The table lists the band gaps of 18 crystals of space group Fm-3m that contain oxygen, as calculated with PBE in FLEUR MaX-R8.1. All structures had previously been relaxed using PBEsol. The mean atomic mass is derived from the chemical formula rather than from the calculations.

```
crystal    band gap (eV)  mean atomic mass (u)
Ba2HfPbO6           2.43                 75.63
BaSrHf2O6           3.76                 67.79
Ba2ZrRuO6           0.00                 56.29
Ba2YNbO6            3.10                 55.25
BaTi2PbO6           1.89                 53.63
Fe2SnPbO6           0.00                 53.36
Sr2CoWO6            0.00                 51.40
Sr2NiWO6            1.12                 51.38
Sr2TiReO6           0.00                 50.53
BaSrZr2O6           3.30                 50.34
Sr2FeTeO6           0.00                 45.47
BaTi2SnO6           1.47                 44.78
Sr2TiSnO6           3.21                 43.78
LaYTi2O6            0.00                 41.95
BaSrTi2O6           1.87                 41.67
Ca2ZrSnO6           3.88                 38.61
Sr2FeCoO6           0.00                 38.60
CaZrTi2O6           0.00                 32.30
```

The band gap increases steadily down the group in the series BaSrTi2O6 1.87 eV, BaSrZr2O6 3.30 eV, BaSrHf2O6 3.76 eV, in which only one element is varied. Across the table, the band gap shows no clear dependence on the mean atomic mass. Calculations of this kind do not establish that every one of these crystals can be made. Some of them exist only on paper.